Using GPAW 26.7.0 with MS2, we calculated the volume per atom and formation energy for 13 crystals that contain silver. The table shows what came out. The mean atomic mass simply follows from each formula and does not come from the calculations.

```
crystal        structure  volume per atom (Å³)  formation energy (eV/atom)  mean atomic mass (u)
NaTiAgWO6             R3                  11.4                     −2.0719                    46
LiAgS       half-Heusler                  17.8                     −0.6513                    49
TiAg2WO6              R3                  11.6                     −1.7155                    54
Na2InAgP2          P-4m2                  21.0                     −0.2688                    55
Mg2AgRh          Heusler                  16.0                     −0.3280                    65
Ag3Cl2F           I4/mmm                  19.2                     −0.4981                    69
Cu2AgGe          Heusler                  13.9                      0.0771                    77
CuAgBr2            P-4m2                  26.1                     −0.2106                    83
CuAg             WC type                  14.3                      0.1418                    86
AgBr           rock salt                  23.9                     −0.2863                    94
In2AgAsSe2         I-4m2                  28.0                     −0.3146                    95
AgPd             WC type                  15.6                     −0.0373                   107
AgPt             WC type                  15.6                     −0.0225                   151
```

Of the crystals in the table, CuAg has the highest formation energy, at 0.1418 eV/atom, and NaTiAgWO6 has the lowest formation energy, at −2.0719 eV/atom. Crystals with a higher mean atomic mass mostly have a higher formation energy as well. The tendency does not hold everywhere. Compare In2AgAsSe2 and Cu2AgGe: the mean atomic mass is 95 u for In2AgAsSe2 and 77 u for Cu2AgGe, while the formation energy is −0.3146 eV/atom for In2AgAsSe2 and 0.0771 eV/atom for Cu2AgGe, so the formation energy of In2AgAsSe2 is lower. AgPd and CuAg are another exception: AgPd has the higher mean atomic mass (107 u against 86 u), yet its formation energy is lower, at −0.0373 eV/atom compared with 0.1418 eV/atom. The 3 crystals that contain copper have a mean formation energy of 0.0028 eV/atom, the others one of −0.6194 eV/atom.